Calculations with PBE in the unnamed code give the formation energy, mean nearest-neighbour distance and density of 9 crystals of space group R3m. The table collects the results. The mean atomic mass depends only on the formula. It is therefore not an outcome of the calculations.

```
crystal      formation energy (eV/atom)  mean nearest-neighbour distance (Å)  density (g/cm³)  mean atomic mass (u)
Zr2Hf2NbN5                       -1.554                                2.255             9.96                    70
Tl4CdAs4Se                       -0.013                                2.724             6.84                   131
LaErAsP                          -1.507                                2.925             6.55                   103
ZnCuIN                            0.476                                2.309             6.22                    67
Ti4V2MoN7                        -1.274                                2.095             6.15                    35
CuPdSi2Ge2                       -0.004                                2.506             6.07                    62
CoNiPdWSi8                       -0.205                                2.375             6.01                    53
In2PN                             0.114                                2.295             5.43                    69
CoNiPdRuSi8                      -0.344                                2.370             5.30                    46
```

The mean atomic mass and the density tend to rise together. Where the mean atomic mass is higher, the density is mostly higher too. In2PN is an exception. Its mean atomic mass is higher than that of Ti4V2MoN7 (69 u against 35 u). Yet its density, 5.43 g/cm³, is lower than that of Ti4V2MoN7, 6.15 g/cm³. In2PN has the heavier atoms, yet it is the less dense of the two. The reason is the room its atoms occupy. Its volume per atom is 21.001 Å³, against 9.399 Å³ for Ti4V2MoN7. Density is mean atomic mass over volume per atom, so the larger volume decides the matter. The crystals Zr2Hf2NbN5 and In2PN have almost equal mean atomic mass (70 u and 69 u). Yet their density is clearly different (9.96 g/cm³ and 5.43 g/cm³).